## Mean nearest-neighbour distance and surface energy of films with (110) faces that contain silver

In this table, 7 films with (110) faces that contain silver appear with their mean nearest-neighbour distance and surface energy. None of the numbers were measured. All were calculated with EAM in LAMMPS 22 Jul 2025.

```
crystal	crystal structure	film	mean nearest-neighbour distance (Å)	surface energy (J/m²)
Co2CuAg(110)	P4mm	3.8 Å	2.477	1.56
Co2Ag(110)	I4/mmm	3.8 Å	2.478	1.53
CoAg(110)	P4/nmm	5.8 Å	2.517	1.28
CuAg(110)	P4/nmm	7.9 Å	2.572	1.20
AlCoAgPt(110)	F-43m	4.3 Å	2.599	1.23
Ag(110)	fcc	10.0 Å	2.842	0.76
ZrAg(110)	P4/nmm	7.3 Å	2.888	1.28
```

Of all entries, Co2CuAg(110) has the highest surface energy (1.56 J/m²) and Ag(110) the lowest (0.76 J/m²). Sorting by surface energy brings out a trend: the mean nearest-neighbour distance is mostly smaller where the surface energy is higher, even if not in every case. Against this tendency, ZrAg(110) has a higher surface energy than CuAg(110) (1.28 J/m² against 1.20 J/m²) but a larger mean nearest-neighbour distance (2.888 Å against 2.572 Å). Averaged over the 4 crystals that contain cobalt, the surface energy is 1.40 J/m², against 1.08 J/m² for the rest.